The mean nearest-neighbour distance, density and Young's modulus of crystals of three elements as calculated

The table below lists the mean nearest-neighbour distance, density and Young's modulus of 10 crystals of three elements, as I calculated them with CHGNet 0.3.0 in the chgnet package. No calculation was needed for the mean atomic mass, since the formula fixes it.

```
crystal                    mean nearest-neighbour distance (Å)  density (g/cm³)  mean atomic mass (u)  Young's modulus (GPa)
MnCO3 (R-3c)                                              1.49             3.52                    23                   53.0
LiZnP (half-Heusler)                                      2.48             3.64                    34                   35.7
VSn3O8 (Immm)                                             2.02             6.17                    45                  132.2
Er2Si2O7 (C2/m)                                           1.75             5.80                    46                  139.5
CsMnF3 (cubic perovskite)                                 2.37             4.85                    49                   58.9
Re2MoO9 (P4/mmm)                                          1.89             6.12                    51                  246.4
HfGeO4 (Pmn2_1)                                           1.97             7.78                    53                  215.4
SnSO (P2_13)                                              2.33             5.70                    56                   95.8
Hf3WO8 (P1)                                               2.07             9.88                    71                  143.6
Ga2SbAs (P-4m2)                                           2.56             5.22                    84                   23.8
```

Crystals with a higher Young's modulus mostly have a higher density as well. I note MnCO3 and Ga2SbAs as one departure from the rule. The Young's modulus of MnCO3 (53.0 GPa) is higher than that of Ga2SbAs (23.8 GPa), and still its density, 3.52 g/cm³, is lower than 5.22 g/cm³. Separating out the 7 crystals that contain oxygen gives a mean Young's modulus of 146.6 GPa for them and 39.5 GPa for the rest.